For 15 crystals that contain carbon, minimum direct gaps were calculated with HSE06+D3(BJ), using VASP 6.6.1. Structures had been relaxed with rVV10 before these calculations. The atomic mass column is taken from the chemical formula alone. Not every crystal here is known to be makeable. Calculations of this kind cannot settle that, and some of these crystals exist only on paper.

| crystal | structure | mean atomic mass (u) | minimum direct gap (eV) |
|---|---|---|---|
| H3CF | P2_1/c | 6.81 | 8.99 |
| H15C7N2ClO4 | P1 | 7.82 | 6.19 |
| H3CBr | P2_1/c | 18.99 | 5.73 |
| GeH9C3I | P2_1/m | 17.47 | 5.15 |
| H5C4SNO4 | P-1 | 10.88 | 4.80 |
| SnH9C3I | P2_1/m | 20.77 | 4.80 |
| H17C20N2ClO4 | P1 | 8.75 | 4.13 |
| PbH9C3I | P2_1/m | 27.09 | 3.98 |
| AsH5C4SO4 | P-1 | 14.94 | 3.93 |
| H9C11O | P-1 | 7.49 | 3.08 |
| H6Se4C13 | P-1 | 20.79 | 2.36 |
| H11C23S2O2F5 | P-1 | 11.13 | 2.22 |
| Te4H6C13 | P-1 | 29.24 | 1.89 |
| H12C22SN2O2 | P-1 | 9.45 | 1.57 |
| H12C20S | P-1 | 8.62 | 1.26 |

Here the minimum direct gap says little about the mean atomic mass.